### The electron affinity, ionisation energy and band gap of films with (11-20) faces

The electron affinity, ionisation energy and band gap of 8 films with (11-20) faces are shown below. They were computed with VASP at the revTPSS level. The calculations used structures relaxed beforehand with PBEsol.

| crystal | crystal structure | film | electron affinity (eV) | ionisation energy (eV) | band gap (eV) |
|---|---|---|---|---|---|
| CaSb2O6(11-20) | P-31m | 5.3 Å | 5.223 | 7.3 | 2.10 |
| AsP(11-20) | R3m | 5.4 Å | 4.710 | 5.0 | 0.27 |
| Al2AsP(11-20) | R3m | 9.9 Å | 4.708 | 5.6 | 0.85 |
| AlBP2(11-20) | R3m | 7.0 Å | 4.552 | 5.4 | 0.86 |
| GeSn2Te2Se(11-20) | P3m1 | 4.3 Å | 3.770 | 4.7 | 0.91 |
| Zn2SeS(11-20) | P3m1 | 7.8 Å | 3.360 | 6.0 | 2.69 |
| Zn3Cd2Se2S3(11-20) | R3m | 4.0 Å | 3.337 | 6.0 | 2.68 |
| KMgAs(11-20) | P6_3mc | 8.9 Å | 1.848 | 2.6 | 0.80 |

- Most crystals with a higher ionisation energy also show a larger band gap.
- Al2AsP(11-20) goes against this tendency when set beside GeSn2Te2Se(11-20). Its ionisation energy is higher (5.6 eV against 4.7 eV). Its band gap is smaller (0.85 eV against 0.91 eV).
- The table holds 3 crystals that contain arsenic. The mean band gap is 0.64 eV for these and 1.85 eV for the rest.